### Point defects in crystals that contain gallium: maximum gap near the Fermi level, change in volume per atom and distance to the site's neighbours

Below you'll find maximum gap near the Fermi level, change in volume per atom and distance to the site's neighbours for 9 point defects in crystals that contain gallium. These are calculated values. I used VASP 6.6.1 with PBE.

| crystal | crystal structure | defect | max. gap near the Fermi level (eV) | change in volume (%) | mean distance to neighbours (Å) |
|---|---|---|---|---|---|
| AlGaInN3 | P3m1 | B-doped, cell of 24 atoms | 0.666 | -3.6 | 1.74 |
| Al2GaN3 | Cm | Si-doped, cell of 36 atoms | 3.143 | 0.0 | 1.79 |
| Al5GaAs6 | Pmm2 | 4.17% Se | 1.308 | 0.5 | 2.59 |
| Ga2InAsP2 | I-4m2 | S-doped, cell of 30 atoms | 0.514 | 0.5 | 2.51 |
| AlGa3As3P | Cm | 8.33% Ge | 0.578 | 1.1 | 2.51 |
| GaBO3 | R-3c | 16.7% N | 2.006 | 2.4 | 1.46 |
| Al5GaN6 | R3 | Pb-doped, cell of 48 atoms | 1.975 | 2.5 | 2.27 |
| Al2GaInN4 | I-4 | Sn-doped, cell of 32 atoms | 1.498 | 3.4 | 2.11 |
| LiGaS2 | R3m | 12.5% Br | 0.509 | 8.0 | 2.75 |

LiGaS2 with 12.5% Br has the smallest maximum gap near the Fermi level here, 0.509 eV. At the other end is Si-doped Al2GaN3, with 3.143 eV. If you sort by maximum gap near the Fermi level, the distance to the site's neighbours mostly drops as you go. A larger maximum gap near the Fermi level tends to mean a smaller distance to the site's neighbours. Compare Pb-doped Al5GaN6 with B-doped AlGaInN3. Pb-doped Al5GaN6 has a larger maximum gap near the Fermi level (1.975 eV against 0.666 eV). Its distance to the site's neighbours, though, is larger: 2.27 Å against 1.74 Å. I split the table. The 4 crystals that contain nitrogen average 1.821 eV in maximum gap near the Fermi level. The remaining ones average 0.983 eV.